Films with (010) faces: minimum direct gap and ionisation energy

The table lists minimum direct gap and ionisation energy for 11 films with (010) faces. All values were calculated with PBE in GPAW. The geometries used here come from a prior LDA relaxation.

```json
[
  {"crystal": "Mg2CdHg2Te3S2(010)", "crystal structure": "Cm", "film": "8.7 Å", "minimum direct gap (eV)": 1.69, "ionisation energy (eV)": 5.6},
  {"crystal": "Ge2Sb2Se5(010)", "crystal structure": "Cm", "film": "11.2 Å", "minimum direct gap (eV)": 0.60, "ionisation energy (eV)": 4.3},
  {"crystal": "Si2N2O(010)", "crystal structure": "Cmc2_1", "film": "8.2 Å", "minimum direct gap (eV)": 3.29, "ionisation energy (eV)": 6.3},
  {"crystal": "ZrHfO4(010)", "crystal structure": "Pc", "film": "15.0 Å", "minimum direct gap (eV)": 3.58, "ionisation energy (eV)": 7.1},
  {"crystal": "Ta2O5(010)", "crystal structure": "Cmmm", "film": "6.5 Å", "minimum direct gap (eV)": 3.04, "ionisation energy (eV)": 5.6},
  {"crystal": "ZnCdSb3I(010)", "crystal structure": "Cc", "film": "15.0 Å", "minimum direct gap (eV)": 0.43, "ionisation energy (eV)": 4.6},
  {"crystal": "Al2Ga3P5(010)", "crystal structure": "Cm", "film": "7.7 Å", "minimum direct gap (eV)": 1.57, "ionisation energy (eV)": 5.5},
  {"crystal": "GaAl3As4(010)", "crystal structure": "Cm", "film": "9.9 Å", "minimum direct gap (eV)": 1.73, "ionisation energy (eV)": 5.4},
  {"crystal": "GaIn2AsP2(010)", "crystal structure": "Imm2", "film": "6.1 Å", "minimum direct gap (eV)": 0.89, "ionisation energy (eV)": 4.9},
  {"crystal": "HfSiO4(010)", "crystal structure": "Cmmm", "film": "12.9 Å", "minimum direct gap (eV)": 1.69, "ionisation energy (eV)": 7.2},
  {"crystal": "ZnCd2Te2Se(010)", "crystal structure": "Imm2", "film": "8.7 Å", "minimum direct gap (eV)": 1.31, "ionisation energy (eV)": 5.1}
]
```

ZrHfO4(010) and ZnCdSb3I(010) mark the two ends of the minimum direct gap range. The value is 3.58 eV for ZrHfO4(010) and 0.43 eV for ZnCdSb3I(010). Where the ionisation energy is higher, the minimum direct gap is mostly larger too. HfSiO4(010) and Ta2O5(010) go against this tendency. HfSiO4(010) has the higher ionisation energy of the two (7.2 eV against 5.6 eV). Yet its minimum direct gap is smaller: 1.69 eV against 3.04 eV. ZrHfO4(010) and HfSiO4(010) are close in ionisation energy (7.1 eV, 7.2 eV) but not in minimum direct gap (3.58 eV, 1.69 eV).